Calculated transverse speed of sound and shear modulus of crystals of space group I4/mmm

The table lists 11 crystals of space group I4/mmm with their transverse speed of sound and shear modulus. All values were calculated with PBEsol in Quantum ESPRESSO.

| crystal | transverse speed of sound (km/s) | shear modulus (GPa) |
|---|---|---|
| YRu2Ge2 | 2.73 | 62.3 |
| BaRh2P2 | 2.75 | 53.0 |
| BaZn2Si2 | 3.09 | 52.3 |
| Ba2ZrO4 | 3.11 | 59.3 |
| CaRu2P2 | 3.77 | 91.3 |
| TaSi2 | 4.04 | 148.6 |
| Sc3In2N5 | 4.57 | 127.8 |
| Sc3InN4 | 5.03 | 139.3 |
| Sc3GaN4 | 5.41 | 146.6 |
| Sc4AlN5 | 6.19 | 164.7 |
| Sc3AlN4 | 6.22 | 166.0 |

The shear modulus and the transverse speed of sound tend to rise together. A higher shear modulus usually comes with a higher transverse speed of sound. YRu2Ge2 and BaZn2Si2 go against this. YRu2Ge2 has a higher shear modulus (62.3 GPa against 52.3 GPa), yet its transverse speed of sound is lower (2.73 km/s against 3.09 km/s). Of the crystals in the table, 3 contain barium. They average 54.9 GPa in shear modulus. The remaining crystals average 130.8 GPa.